For 6 single layers that contain chlorine, the table gives the net spin moment per atom and ionisation energy as calculated with HSE06 in Quantum ESPRESSO. All crystal structures are relaxed beforehand with PBEsol.

| crystal | net moment per atom (μB) | ionisation energy (eV) |
|---|---|---|
| TiCrCl6 | 0.50 | 6.7 |
| MnCdBr2Cl2 | 0.83 | 7.6 |
| CrBr2Cl | 0.75 | 7.6 |
| MnCdCl4 | 0.83 | 7.8 |
| CrCl3 | 0.75 | 8.2 |
| ScFeCl6 | 0.62 | 8.7 |

Across the table, the ionisation energy does not follow the net spin moment per atom in any clear way.